Minimum direct gap, electron affinity and ionisation energy for films that contain magnesium: calculated values

The following table holds calculated values of the minimum direct gap, electron affinity and ionisation energy for 10 films that contain magnesium. The calculations were done with LDA in Quantum ESPRESSO 7.5. The calculations were done on structures that had previously been relaxed with PBE.

```
crystal	crystal structure	film	minimum direct gap (eV)	electron affinity (eV)	ionisation energy (eV)
MgF2(100)	–	9 Å, F at the surface	6.27	3.696	9.838
Mg2ClF3(100)	–	9 Å, Cl at the surface	2.99	4.435	7.417
Mg2SeS(11-20)	R3m	8.3 Å	2.77	3.727	6.454
MgZn3CdHgO6(10-10)	–	10 Å, Hg at the surface	1.18	5.252	6.429
MgZn3Cd2O6(10-10)	–	10 Å, Cd at the surface	1.06	5.143	6.198
MgCd2O3(10-10)	P-3m1	5.6 Å	0.70	5.318	5.973
MgBeO2(11-20)	P3m1	7.6 Å	3.45	2.248	5.682
MgO(110)	rock salt	9.0 Å	2.03	3.004	5.033
MgAl2N2(11-20)	R-3m	9.1 Å	1.03	3.438	4.261
Mg2Sn(111)	antifluorite	3.9 Å	0.62	3.653	3.921
```

The ionisation energy is highest for MgF2(100) (9.838 eV) and lowest for Mg2Sn(111) (3.921 eV). The minimum direct gap and the ionisation energy broadly rise together: the crystals with a larger minimum direct gap mostly have a higher ionisation energy. This does not hold for MgBeO2(11-20) and MgZn3CdHgO6(10-10). The minimum direct gap of MgBeO2(11-20) is larger (3.45 eV against 1.18 eV), but its ionisation energy is lower, at 5.682 eV against 6.429 eV.